## Selected films that contain indium and their calculated ionisation energy, electron affinity and band gap

The following table presents the ionisation energy, electron affinity and band gap of 8 films that contain indium, as calculated with PBEsol using the unnamed code.

| crystal | crystal structure | film | ionisation energy (eV) | electron affinity (eV) | band gap (eV) |
|---|---|---|---|---|---|
| La2ScInO6(010) | P2_1/c | 5.7 Å | 5.0 | 2.0 | 2.98 |
| In4AsP3(11-20) | R3m | 4.2 Å | 5.3 | 3.7 | 1.66 |
| Ga2In2AsN3(11-20) | R3m | 3.5 Å | 5.5 | 3.9 | 1.66 |
| AlInSbAs(11-20) | P3m1 | 4.3 Å | 5.4 | 3.7 | 1.65 |
| In20Sb2As3P15(11-20) | – | 10 Å, Sb at the surface | 5.0 | 4.1 | 0.89 |
| In20As3P15N2(11-20) | – | 10 Å, N at the surface | 5.1 | 4.3 | 0.76 |
| Li2InSbSe4(100) | I-4m2 | 5.6 Å | 4.9 | 4.3 | 0.59 |
| Ga4InP5(11-20) | R3m | 5.9 Å | 5.4 | 5.0 | 0.38 |

The table shows a tendency for the band gap to decrease as the electron affinity increases, such that crystals with a larger electron affinity mostly have a smaller band gap. One deviation concerns Ga2In2AsN3(11-20) and AlInSbAs(11-20). The electron affinity is larger for Ga2In2AsN3(11-20), at 3.9 eV against 3.7 eV, but the band gap of Ga2In2AsN3(11-20), 1.66 eV, is larger than that of AlInSbAs(11-20), 1.65 eV. Taken as a group, the 4 crystals that contain phosphorus reach a mean electron affinity of 4.3 eV. The mean for the rest of the table is 3.5 eV.